Using Quantum ESPRESSO with RPBE, I obtained band gaps for 18 crystals that contain aluminium. These are listed in the table. The crystal structures were relaxed beforehand with PBEsol. The mean atomic mass is not a result of the calculations. It follows directly from the formula.

| crystal | structure | band gap (eV) | mean atomic mass (u) |
|---|---|---|---|
| Na2LiAlF6 | Fm-3m | 7.126 | 19 |
| Al2O3 | Pbcn | 5.715 | 20 |
| Ga3AlN4 | P-43m | 2.451 | 37 |
| Al2AsP | R3m | 1.441 | 40 |
| Al2GaAs2P | P3m1 | 1.395 | 51 |
| Al2BP3 | I-4m2 | 0.906 | 26 |
| YScAl2N4 | P2/m | 0.719 | 30 |
| LiAl10CuO16 | P2/m | 0.688 | 21 |
| YScAlN3 | Imm2 | 0.622 | 34 |
| Y2ScAlN4 | R3m | 0.310 | 38 |
| TaAlN2 | P-6 | 0.000 | 59 |
| LaAl2Ge2 | P-3m1 | 0.000 | 68 |
| MnAlCoNi | P4mm | 0.000 | 50 |
| CaAl2Ge2 | P-3m1 | 0.000 | 48 |
| AlNiCu | P3m1 | 0.000 | 50 |
| AlCuRh2 | Pmm2 | 0.000 | 74 |
| TaAl2Co | P4/mmm | 0.000 | 73 |
| Al2Ni3Cu2Rh | Fmm2 | 0.000 | 58 |

Crystals with a higher mean atomic mass mostly have a smaller band gap. Al2GaAs2P and Y2ScAlN4 are an exception. Al2GaAs2P has the higher mean atomic mass (51 u against 38 u). Yet its band gap is larger, at 1.395 eV against 0.310 eV. The band gaps here are from RPBE, which usually gives smaller values than measurement.